The table lists the minimum optical phonon frequency, volume per atom and maximum zone-centre phonon frequency without LO shift of 16 crystals of two elements, calculated with PBEsol in VASP.

| crystal | structure | min. optical phonon at Γ (cm⁻¹) | volume per atom (Å³) | max. phonon at Γ, no LO shift (cm⁻¹) |
|---|---|---|---|---|
| CO2 | P6_222 | -244.7 | 8.096 | 1243.30 |
| PdC6 | P6/mmm | -103.6 | 9.432 | 1514.05 |
| Co3Cu5 | Im-3m | -83.0 | 10.985 | 290.04 |
| NbCo2 | cubic Laves | -77.2 | 12.176 | 367.45 |
| CdTe | P6_422 | 16.9 | 30.364 | 169.91 |
| Ag3P | Pmm2 | 17.4 | 16.310 | 182.32 |
| CaPt5 | P6/mmm | 52.4 | 17.815 | 236.59 |
| HfSe2 | P2_1/c | 53.9 | 22.282 | 243.10 |
| MgCl2 | Pnnm | 58.1 | 21.268 | 318.64 |
| RhTe2 | Pa-3 | 65.8 | 22.148 | 202.04 |
| Co2Ir | CdI2 type | 111.0 | 11.934 | 297.92 |
| NiS | P4_2/mmc | 147.9 | 15.280 | 421.62 |
| AlMo3 | Fm-3m | 176.4 | 15.084 | 329.86 |
| Li3Au | Fm-3m | 176.8 | 14.971 | 377.78 |
| NbCo3 | Cu3Au type | 191.3 | 11.500 | 266.54 |
| SiO2 | Pbcn | 344.2 | 7.724 | 903.32 |

- Of all entries, CdTe reaches the largest volume per atom (30.364 Å³) and SiO2 the smallest (7.724 Å³).
- Where the maximum zone-centre phonon frequency without LO shift is higher, the volume per atom is usually smaller.
- The tendency fails for NiS and Co3Cu5. Although NiS has the higher maximum zone-centre phonon frequency without LO shift, 421.62 cm⁻¹ against 290.04 cm⁻¹, its volume per atom of 15.280 Å³ is larger than the 10.985 Å³ of Co3Cu5.

Any negative phonon frequency listed here is an imaginary frequency, so the structure is not stable in this form.